Point defects in crystals that contain germanium: distance to the site's neighbours, density of states near the Fermi level and change in volume per atom

For 8 point defects in crystals that contain germanium, this entry gives distance to the site's neighbours, density of states near the Fermi level and change in volume per atom as obtained from AM05 calculations in VASP 6.6.1.

| crystal | crystal structure | defect | mean distance to neighbours (Å) | DOS within 0.4 eV of the Fermi level (states/eV per atom) | change in volume (%) |
|---|---|---|---|---|---|
| Ge4Sn | I-4m2 | 12.5% Sb | 2.769 | 0.30 | 6.834 |
| Ge | Ia-3 | 12.5% Sb | 2.735 | 0.35 | 5.978 |
| Ni6Pt2Si7Ge | Pm | 16.7% Al | 2.670 | 0.33 | 5.606 |
| SiGe2Sn | R3m | Sb-doped, cell of 28 atoms | 2.650 | 0.16 | 0.484 |
| LiPd2Ge | Heusler | 25% Al | 2.593 | 0.44 | -0.351 |
| Ge3Sn | P3m1 | 16.7% P | 2.529 | 0.19 | -1.956 |
| SiGe2Pb | P-4m2 | 25% Ga | 2.478 | 0.21 | -4.380 |
| Si2Ge3C | P3m1 | Ga-doped, cell of 24 atoms | 2.335 | 0.12 | 0.158 |

In most cases, a crystal whose change in volume per atom is larger also has a larger distance to the site's neighbours. Ga-doped Si2Ge3C runs against this tendency: its change in volume per atom of 0.158 % is larger than that of Ge3Sn with 16.7% P (-1.956 %), yet its distance to the site's neighbours, 2.335 Å, is smaller than the 2.529 Å of Ge3Sn with 16.7% P.